**Calculated density and Poisson's ratio for crystals that contain copper**

Here are 9 crystals that contain copper with their density and Poisson's ratio. The values come from PBEsol calculations run in the unnamed code.

```
crystal,structure,density (g/cm³),Poisson's ratio
AlCu2Mo,P4/mmm,8.023,0.30
AlNiCu2,F-43m,7.627,0.39
Cu3AgO2,R-3m,6.652,0.44
CaCu2Sn2,C2/m,6.501,0.31
Y4Cu4Se3SO4,I4mm,6.294,0.31
ZnCu2GeTe4,I-42m,6.054,0.31
Ga2CuAgTe3Se,P1,5.977,0.32
ScGaCu2O4,P-3m1,5.410,0.35
La2YCu3O6,C2/m,5.391,0.38
```

Cu3AgO2 has the highest Poisson's ratio in the table at 0.44, and AlCu2Mo the lowest at 0.30. There is no clear trend linking Poisson's ratio to density among these crystals.